# Crystals of three elements: density and volume per atom

Below are the density and volume per atom of 17 crystals of three elements. None of these numbers are measured. They come from SevenNet-0 calculations done in SevenNet. The mean atomic mass in the table is not a calculated result. It follows directly from the formula.

```
crystal	structure	density (g/cm³)	volume per atom (Å³)	mean atomic mass (u)
CoPt6Si	P4/mmm	17.477	14.94	157
BaPd2Bi2	P4/mmm	8.849	28.83	154
HfVFe2	Heusler	10.268	13.79	85
ZrWSi2	Pmc2_1	8.553	16.08	83
Li2GaAu	F-43m	7.604	15.32	70
Co3Sn2S2	R-3m	7.181	15.80	68
AlGa2As3	P3m1	4.569	23.69	65
Rb2ClF	P4/mbm	3.232	28.95	56
Ga4AsP3	R3m	4.314	21.50	56
Ti3Al2Ni3	Pm	5.708	13.59	47
BeAl2Ni3	P-3m1	5.971	11.08	40
Zr3SiO8	R-3m	5.615	10.59	36
Al6AsP5	R3	2.549	21.26	33
KNiF3	cubic perovskite	3.805	13.51	31
ZrTi3O8	Immm	4.416	11.37	30
MgCuO2	R-3m	5.128	9.70	30
GaAl3N4	Pm	3.941	10.89	26
```

The density is highest for CoPt6Si, with 17.477 g/cm³, and lowest for Al6AsP5, with 2.549 g/cm³. The density and the mean atomic mass broadly move together here. A higher density usually means a higher mean atomic mass, though not in every case. The trend does not hold everywhere. MgCuO2 has a higher density than Rb2ClF (5.128 g/cm³ vs. 3.232 g/cm³), and still its mean atomic mass (30 u) is lower than that of Rb2ClF (56 u). Although Rb2ClF has the heavier atoms, it is less dense than MgCuO2. This comes down to volume. Each atom in Rb2ClF occupies 28.95 Å³, compared with 9.70 Å³ in MgCuO2, and the larger volume more than offsets the higher mass. AlGa2As3 and BeAl2Ni3 break the pattern as well. Although BeAl2Ni3 has the higher density (5.971 g/cm³, compared with 4.569 g/cm³ for AlGa2As3), its mean atomic mass of 40 u is lower than the 65 u of AlGa2As3. Comparing the two, AlGa2As3 has the heavier atoms but the lower density. That is because its volume per atom of 23.69 Å³ is larger than the 11.08 Å³ of BeAl2Ni3, and density is the mean atomic mass divided by this volume. If you take only the 3 crystals that contain silicon, their mean density is 10.548 g/cm³. For the others it is 5.538 g/cm³.